# Calculated formation energy, elastic constant C11, elastic constant C12 and elastic constant C13 of crystals of space group P3m1

The table lists formation energy, elastic constant C11, elastic constant C12 and elastic constant C13 for 8 crystals of space group P3m1. All values were calculated with PET-OMat-S in UPET.

| crystal | formation energy (eV/atom) | C11 (GPa) | C12 (GPa) | C13 (GPa) |
|---|---|---|---|---|
| WMoC | -0.07 | 465.2 | 148.5 | 199 |
| NiPtRh2 | 0.04 | 374.9 | 160.7 | 154 |
| Co6Pt2SiGe3 | -0.19 | 256.5 | 210.2 | 119 |
| Co5Ni2Cu | 0.02 | 302.1 | 127.4 | 90 |
| Zn8Se3S5 | -0.77 | 106.8 | 46.2 | 35 |
| Cd6TeSe4S | -0.59 | 68.0 | 32.6 | 29 |
| AlIn2Sb3 | -0.11 | 67.8 | 26.5 | 21 |
| AlGa2SbN2 | -0.41 | 166.3 | 71.9 | -2 |

Most pairs of crystals follow one pattern. The one with the higher formation energy also has the higher elastic constant C11. An exception is AlIn2Sb3. It has a higher formation energy than Zn8Se3S5 (-0.11 eV/atom and -0.77 eV/atom), yet a lower elastic constant C11 (67.8 GPa and 106.8 GPa). Of these crystals, NiPtRh2 has the highest formation energy, at 0.04 eV/atom. Zn8Se3S5 has the lowest formation energy, at -0.77 eV/atom.